# Crystals that contain oxygen and their band gap, effective hole mass and effective electron mass

Here are 11 crystals that contain oxygen. The columns show band gap, effective hole mass and effective electron mass. These are calculated values. The method is PBEsol, and the program is VASP. The mean atomic mass is not a calculated result. It follows from the formula.

```
crystal	mean atomic mass (u)	band gap (eV)	hole mass (mₑ)	electron mass (mₑ)
ScBiSeO2 (Cmcm)	72.98	0.917	0.45	0.50
ZrSeO (P-4m2)	62.06	0.815	0.52	0.47
Ca2GeO4 (I4/mmm)	30.97	3.221	1.22	0.43
Hf2SiGeO8 (P3m1)	48.81	3.769	1.41	0.60
HfSi2SnO8 (Imm2)	40.11	2.852	1.57	0.33
SiO2 (P4_32_12)	20.03	5.552	1.77	0.54
KLaSiCO6 (Pmn2_1)	31.41	3.739	1.84	0.60
TaAsO4 (Cmmm)	53.31	0.752	2.06	0.32
BaO2 (Cmcm)	56.44	2.467	2.13	0.87
MgTa2O6 (P-42_1m)	53.58	3.161	2.16	1.24
BaCaCu4O4 (I-4m2)	49.56	1.498	3.48	0.37
```

Among these crystals, SiO2 has the largest band gap. TaAsO4 has the smallest one. The band gap and the mean atomic mass tend to move in opposite directions. A larger band gap usually comes with a lower mean atomic mass.

Not every pair fits. ScBiSeO2 has the larger band gap, 0.917 eV compared with 0.752 eV for TaAsO4. Its mean atomic mass, 72.98 u, is higher than the 53.31 u of TaAsO4. Group the crystals by whether they contain silicon. The 4 that do average 3.978 eV in band gap. The others average 1.833 eV.